### Computed volume per atom and lattice parameter b of crystals of space group P222_1 that contain sulfur

The table below lists the volume per atom and lattice parameter b of 8 crystals of space group P222_1 that contain sulfur, calculated with PBEsol in VASP. Calculations of this kind do not show whether all of these crystals can actually be made, and some of them exist only on paper.

<table>
<tr><th>crystal</th><th>volume per atom (Å³)</th><th>b (Å)</th></tr>
<tr><td>Mg4HfTiS8</td><td>20.51</td><td>7.449</td></tr>
<tr><td>ScInCu2S4</td><td>20.53</td><td>11.072</td></tr>
<tr><td>Sc2CuAgS4</td><td>21.66</td><td>11.542</td></tr>
<tr><td>Li2ScInS4</td><td>22.39</td><td>11.178</td></tr>
<tr><td>ScInAu2S4</td><td>22.83</td><td>11.388</td></tr>
<tr><td>ScInAg2S4</td><td>23.52</td><td>11.400</td></tr>
<tr><td>In2AgAuS4</td><td>23.71</td><td>11.388</td></tr>
<tr><td>GeSnS4</td><td>25.42</td><td>9.545</td></tr>
</table>

No crystal here exceeds Sc2CuAgS4 in lattice parameter b, and none falls below Mg4HfTiS8, whose value of 7.449 Å compares with 11.542 Å for Sc2CuAgS4. Whatever the volume per atom, the lattice parameter b varies without any evident dependence on it in this set. With a volume per atom of 20.51 Å³ for Mg4HfTiS8 and 20.53 Å³ for ScInCu2S4, the two are close in this respect, whereas the lattice parameter b is 7.449 Å for Mg4HfTiS8 and 11.072 Å for ScInCu2S4. Separating out the 5 crystals that contain scandium gives a mean lattice parameter b of 11.316 Å for that group and 9.461 Å for the remainder. The lattice parameter b follows no steady course down the group in the series ScInCu2S4 11.072 Å, ScInAg2S4 11.400 Å, ScInAu2S4 11.388 Å.